### Calculated density and mean nearest-neighbour distance for crystals of space group Pmm2

Here you find calculated density and mean nearest-neighbour distance for 11 crystals of space group Pmm2. The method is PET-MAD-S 1.6, and the program is UPET. The mean atomic mass is taken from the formula. It is not a result of the calculations.

```
crystal     mean atomic mass (u)  density (g/cm³)  mean nearest-neighbour distance (Å)
Ti3NiSi4                   39.33             4.65                                2.457
Sr2HfTiO6                  49.76             6.31                                2.088
NbAl4Ag2Mo                 64.07             6.65                                2.749
TiTaNb2Si4                 65.87             7.00                                2.595
Cu6SiSn                    66.01             8.52                                2.536
AlIn3SbN3                  66.90             6.21                                2.138
CoCu5Sn2                   76.76             9.37                                2.582
Zn2CdHgSe4                 94.96             6.11                                2.517
YZrHf2                    134.28             9.06                                3.211
LaPt2GeSn                 144.08            11.34                                2.723
TiIr2W                    154.04            17.06                                2.703
```

Sr2HfTiO6 has the smallest mean nearest-neighbour distance of all entries. YZrHf2 has the largest mean nearest-neighbour distance. Crystals with a larger mean nearest-neighbour distance tend to have a higher density as well. Take NbAl4Ag2Mo and CoCu5Sn2. The mean nearest-neighbour distance of NbAl4Ag2Mo is larger (2.749 Å vs. 2.582 Å), but its density is lower (6.65 g/cm³ vs. 9.37 g/cm³). This goes against the trend. Likewise, YZrHf2 does not follow the trend when set against TiIr2W. Its mean nearest-neighbour distance is larger (3.211 Å versus 2.703 Å). But its density is lower (9.06 g/cm³ versus 17.06 g/cm³). LaPt2GeSn and TiIr2W have almost the same mean nearest-neighbour distance, 2.723 Å and 2.703 Å. Their density differs clearly: 11.34 g/cm³ for LaPt2GeSn, 17.06 g/cm³ for TiIr2W.